### Calculated mean nearest-neighbour distance, electron affinity and minimum direct gap of films that contain aluminium

Calculated values of mean nearest-neighbour distance, electron affinity and minimum direct gap for 14 films that contain aluminium follow. Method: HSE06. Program: VASP 6.6.1.

| crystal | crystal structure | film | mean nearest-neighbour distance (Å) | electron affinity (eV) | minimum direct gap (eV) |
|---|---|---|---|---|---|
| ZnAlAsSe(11-20) | R3m | 8.0 Å | 2.410 | 3.47 | 2.83 |
| AlInP2(110) | I-42d | 8.0 Å | 2.384 | 3.82 | 2.49 |
| ZnAlSbTe(11-20) | R3m | 6.5 Å | 2.625 | 4.31 | 1.30 |
| AlInAs2(11-20) | P3m1 | 16.6 Å | 2.492 | 3.68 | 1.70 |
| Al4Sb2AsP(010) | Cm | 6.2 Å | 2.448 | 4.87 | 0.78 |
| AlBN2(11-20) | R3m | 8.5 Å | 1.589 | 2.01 | 3.85 |
| NbAlO4(010) | P2_12_12 | 4.9 Å | 1.823 | 3.43 | 4.21 |
| Al3Ga3Sb2As3P(010) | Cm | 18.4 Å | 2.450 | 3.98 | 1.67 |
| CaAl2O4(010) | P2_1/m | 7.5 Å | 1.929 | 1.05 | 5.32 |
| Al2AsP(100) | Pmn2_1 | 7.9 Å | 2.350 | 3.64 | 2.53 |
| Al2BAs3(010) | Imm2 | 5.7 Å | 2.243 | 4.24 | 1.04 |
| Al4GaAsP4(010) | Cm | 3.9 Å | 2.296 | 3.49 | 3.04 |
| AlGa2As2P(010) | Imm2 | 5.9 Å | 2.395 | 4.82 | 1.32 |
| AlBPN(11-20) | P3m1 | 6.3 Å | 1.689 | 3.01 | 2.76 |

A larger electron affinity mostly goes with a smaller minimum direct gap in this table. One case against the trend: for Al4GaAsP4(010) the electron affinity is 3.49 eV and the minimum direct gap is 3.04 eV, for AlBPN(11-20) the electron affinity is 3.01 eV and the minimum direct gap is 2.76 eV. The larger electron affinity here comes with the larger minimum direct gap.

The largest minimum direct gap belongs to CaAl2O4(010), at 5.32 eV. The smallest minimum direct gap belongs to Al4Sb2AsP(010), at 0.78 eV. Mean minimum direct gap: 1.25 eV for the 3 crystals that contain antimony, 2.83 eV for the rest.